Computed surface energy and density of states near the Fermi level of films that contain titanium

The following table gives the surface energy and density of states near the Fermi level of 6 films that contain titanium. The values are results of PBEsol calculations carried out in SIESTA 5.4.2.

| crystal | crystal structure | film | surface energy (J/m²) | DOS within 0.2 eV of the Fermi level (states/eV per atom) |
|---|---|---|---|---|
| TiN(001) | rock salt | 10.5 Å | 1.572 | 0.40 |
| TiCo2Sn(110) | Heusler | 4.2 Å | 1.860 | 0.91 |
| TiAl4W(010) | Amm2 | 7.6 Å | 2.007 | 0.72 |
| Ti2Co2NiSi4(11-20) | P3m1 | 7.5 Å | 2.102 | 0.71 |
| TiPt(100) | Pmma | 6.9 Å | 2.287 | 1.21 |
| TiNbC(11-20) | P3m1 | 4.6 Å | 3.113 | 0.67 |

Ordering the crystals by surface energy does not bring the density of states near the Fermi level into any recognisable order. No crystal in the table exceeds TiNbC(11-20) in surface energy (3.113 J/m²), and none falls below TiN(001) (1.572 J/m²).